We calculated formation energy and Debye temperature for 14 crystals of four elements. The method was MACE-MPA-0 and the program was MACE 0.3.16. The results are collected in the table below.

| crystal | formation energy (eV/atom) | elastic Debye temperature (K) |
|---|---|---|
| KScHf2O6 (C2/m) | −3.3168 | 371.74 |
| LuScAl2O6 (P3m1) | −3.2751 | 435.93 |
| Ba2Zr3SnO9 (P4/mmm) | −3.0587 | 413.36 |
| Hf2AlCuO6 (R3) | −2.9133 | 432.53 |
| Y4BiAsO4 (C2/m) | −2.7516 | 269.68 |
| TaNbAg2O6 (R3) | −2.0408 | 324.17 |
| K4ZnCd3O6 (P1) | −1.3044 | 270.39 |
| Sn4SeSO6 (R3m) | −1.2749 | 326.90 |
| MgCdSeS (Pmm2) | −0.9787 | 226.84 |
| HfTa2NbC4 (R3m) | −0.7398 | 605.44 |
| NiPt2RuSi4 (Pm) | −0.6309 | 389.31 |
| Hf2Nb2MoC5 (R-3m) | −0.5978 | 612.81 |
| InSnPS6 (R3) | −0.1638 | 275.99 |
| Si3GePb2C6 (P31m) | 0.5431 | 490.57 |

Of all the crystals here, Hf2Nb2MoC5 has the highest Debye temperature, with 612.81 K. The lowest Debye temperature is found for MgCdSeS, with 226.84 K. The Debye temperature and the formation energy show no clear relation in this table. For the Debye temperature, a mean of 569.61 K holds for the 3 crystals that contain carbon, and a mean of 339.71 K for the others.